Below are band gaps of 9 crystals that contain oxygen. None of the values is measured. They were computed in VASP 6.6.1 with PBE0-1/3. All crystal structures come from an earlier relaxation with r2SCAN. Mean atomic mass is derived from the formula. It is not an output of the calculations.

| crystal | mean atomic mass (u) | band gap (eV) |
|---|---|---|
| HfO2 (P2_1/c) | 70.2 | 7.179 |
| Ba2InBiO6 (Fm-3m) | 69.4 | 2.128 |
| Ba2InBiO6 (P4/mmm) | 69.4 | 1.728 |
| Ta2O5 (C2/c) | 63.1 | 6.202 |
| PbTiO3 (P4mm) | 60.6 | 4.354 |
| ZnCd3O4 (Cmmm) | 58.3 | 2.290 |
| MgCdO2 (P4/nmm) | 42.2 | 3.584 |
| ZrO2 (P2_1/c) | 41.1 | 6.798 |
| Mg3ZnO4 (Cmmm) | 25.3 | 6.877 |

The band gap and the mean atomic mass show no clear relation in this table. No crystal here exceeds HfO2 in band gap, at 7.179 eV. None falls below Ba2InBiO6 (P4/mmm), at 1.728 eV.